Below are the minimum direct gap, ionisation energy and electron affinity of 9 films with (100) faces. Each value was computed with r2SCAN in VASP 6.6.1. The crystal structures were relaxed beforehand with PBE.

```
crystal          crystal structure              film  minimum direct gap (eV)  ionisation energy (eV)  electron affinity (eV)
CsClO3(100)                 Pmn2_1            16.4 Å                      5.8                   6.569                    0.81
HfO2(100)                   rutile            12.1 Å                      4.5                   8.051                    3.57
NbVO5(100)                  Pmn2_1             5.6 Å                      2.5                   7.578                    5.14
SiO2(100)                   rutile            19.0 Å                      5.2                   8.836                    3.62
MgBe2Pb2S5(100)               C2/m            12.9 Å                      1.8                   5.589                    4.47
SiSn(100)                     Pmm2  10.7 Å, H-capped                      1.1                   4.657                    3.56
Si(100)                       C2/m  10.4 Å, H-capped                      1.4                   5.019                    3.65
AgInTe2(100)               P-42_1m             7.3 Å                      1.3                   5.334                    4.32
Al5As4P(100)                  Imm2             8.0 Å                      1.6                   5.736                    4.16
```

Crystals with a higher ionisation energy tend to have a larger minimum direct gap. The tendency does not hold for HfO2(100) and CsClO3(100). The ionisation energy of HfO2(100), 8.051 eV, is higher than that of CsClO3(100), 6.569 eV, but its minimum direct gap, 4.5 eV, is smaller than the 5.8 eV of CsClO3(100). The 4 crystals that contain oxygen have a mean minimum direct gap of 4.5 eV. For the others the mean is 1.4 eV. CsClO3(100) has the largest minimum direct gap in the table (5.8 eV). The smallest minimum direct gap is found for SiSn(100) (1.1 eV).